## Maximum shift of a host atom, defect formation energy and gap between filled and empty levels for a set of point defects in crystals that contain aluminium

The table below lists the maximum shift of a host atom, defect formation energy and gap between filled and empty levels of 10 point defects in crystals that contain aluminium, as calculated with PBE in VASP 6.6.1.

| crystal | crystal structure | defect | max. shift of a host atom (Å) | defect formation energy (eV) | gap between filled and empty levels (eV) |
|---|---|---|---|---|---|
| GaAlP2 | Cm | Al-on-Ga antisite (site 2 of 2), cell of 32 atoms | 0.009 | -0.43 | 1.523 |
| AlGa3In2N6 | Pm | In-on-Ga antisite (site 1 of 3), cell of 24 atoms | 0.149 | 1.30 | 0.533 |
| MgAlInO4 | R3m | In-on-Al antisite, cell of 28 atoms | 0.203 | 4.20 | 2.337 |
| ScAlN2 | P-4m2 | Sc vacancy, cell of 31 atoms | 0.238 | 8.47 | 0.453 |
| Mg2AlGa3O8 | Cm | Ga vacancy (4-fold site), cell of 27 atoms | 0.259 | 8.46 | 0.000 |
| Al2Ga3InP6 | Cm | Al vacancy (site 2 of 2), cell of 23 atoms | 0.370 | 4.55 | 0.000 |
| Al3GaSbAs2P | Amm2 | Al vacancy (next to 2 As, 1 P and 1 Sb), cell of 31 atoms | 0.755 | 2.72 | 0.000 |
| ScAlIn2O6 | Cm | In interstitial, cell of 31 atoms | 0.920 | 3.34 | 0.000 |
| Al6AsP5 | Pmm2 | H interstitial, cell of 25 atoms | 0.933 | 1.88 | 0.000 |
| AlGa4P5 | Cm | P interstitial, cell of 31 atoms | 1.099 | 3.20 | 0.052 |

A tendency can be seen for the gap between filled and empty levels to be smaller in those crystals whose maximum shift of a host atom is larger. An exception is the P interstitial in AlGa4P5 compared with the Ga vacancy in Mg2AlGa3O8: its maximum shift of a host atom is larger, 1.099 Å against 0.259 Å, yet its gap between filled and empty levels, 0.052 eV, is larger than the 0.000 eV of the Ga vacancy in Mg2AlGa3O8. The defects are neutral, and their energies refer to atoms exchanged with the pure elements.